### Worked example: electron affinity and minimum direct gap of sheets that contain chlorine

The electron affinity and minimum direct gap of 8 sheets that contain chlorine were calculated with HSE06@PBE in GPAW 26.7.0, and the results are collected in the following table. The calculations were done on structures relaxed beforehand with a separate method, PBE+D3(BJ).

```
crystal,form,electron affinity (eV),minimum direct gap (eV)
Ga2Te2ICl,2 layers,3.790,2.55
Re3Se4Cl,2 layers,4.904,2.02
CdBiClO2,2 layers,3.864,4.11
LiBiCl4,2 layers,4.311,4.05
CaCl2,"turned 180°, Cl over Cl",1.800,7.35
YCl3,2 layers,2.851,6.42
MgCdCl4,single layer,3.281,5.61
CaMgCl4,2 layers,2.226,6.89
```

There is a general tendency for the minimum direct gap to be smaller in crystals whose electron affinity is larger, even if not every pair follows it. A case that runs against it is CdBiClO2, whose electron affinity of 3.864 eV exceeds the 3.790 eV of Ga2Te2ICl, while its minimum direct gap of 4.11 eV is larger than the value for Ga2Te2ICl, 2.55 eV. The minimum direct gap ranges from 2.02 eV for Re3Se4Cl up to 7.35 eV for CaCl2.